## Table of crystals that contain zinc with minimum direct gap and effective hole mass

The following table holds minimum direct gap and effective hole mass of 11 crystals that contain zinc, as computed with PBE in Elk. Before these calculations, another method, PBEsol, relaxes the crystal structures. The mean atomic mass is not a calculated result. It follows directly from the formula.

```
crystal             mean atomic mass (u)  minimum direct gap (eV)  hole mass (mₑ)
CaZn2As2 (P-3m1)                    64.1                      0.5           0.150
ZnGeN2 (R-3m)                       41.5                      1.1           0.635
MgZnCdTe3 (P3m1)                    97.5                      1.1           0.236
Zn3Te2Se (I-4m2)                    88.4                      1.1           0.197
ZnTe (zinc blende)                  96.5                      1.3           0.193
CdZnS2 (P-4m2)                      60.5                      1.5           0.335
ZnPbSeS (P3m1)                      95.9                      1.6           0.487
MgZnTe2 (P-4m2)                     86.2                      1.6           0.293
MgZnSe2 (P3m1)                      61.9                      1.7           0.354
MgZnCdS3 (P3m1)                     49.7                      1.8           0.468
ZnSiN2 (R-3m)                       30.4                      2.9           0.676
```

The table shows the mean atomic mass mostly running against the effective hole mass: larger effective hole mass, lower mean atomic mass. Not every pair follows the pattern. For MgZnCdTe3 and CaZn2As2, the effective hole masses are 0.236 mₑ and 0.150 mₑ, so MgZnCdTe3 has the larger effective hole mass, yet the mean atomic masses are 97.5 u and 64.1 u, and the mean atomic mass of MgZnCdTe3 is the higher one. Likewise, the comparison of ZnPbSeS with CdZnS2 runs against the tendency. ZnPbSeS has the larger effective hole mass, 0.487 mₑ compared with 0.335 mₑ, but its mean atomic mass of 95.9 u is higher than the 60.5 u we compute for CdZnS2.